PBE calculations in CP2K 2026.2 gave the density and mean nearest-neighbour distance listed here for 8 crystals that contain germanium.

| crystal | structure | density (g/cm³) | mean nearest-neighbour distance (Å) |
|---|---|---|---|
| Al2Ge2O7 | C2/c | 3.938 | 1.762 |
| MgZnGe2O6 | R3 | 5.279 | 1.931 |
| Ti2Si3Ge | C2 | 4.770 | 2.568 |
| Ge3Sn2 | R-3m | 5.168 | 2.614 |
| RuGe | CsCl type | 10.163 | 2.642 |
| MoSiGe | Cmmm | 7.435 | 2.651 |
| Zr5Ge3 | P6_3/mcm | 6.935 | 2.786 |
| Ge2SnSe3 | P-3m1 | 5.640 | 2.884 |

In most pairs of crystals, the one with the higher density also has the larger mean nearest-neighbour distance. The trend fails for RuGe against Ge2SnSe3. With the higher density (10.163 g/cm³ against 5.640 g/cm³), RuGe has the smaller mean nearest-neighbour distance (2.642 Å against 2.884 Å). At the extremes of mean nearest-neighbour distance stand Ge2SnSe3 with 2.884 Å and Al2Ge2O7 with 1.762 Å.

Measured volumes are usually slightly smaller than those from PBE, so its densities are slightly too low.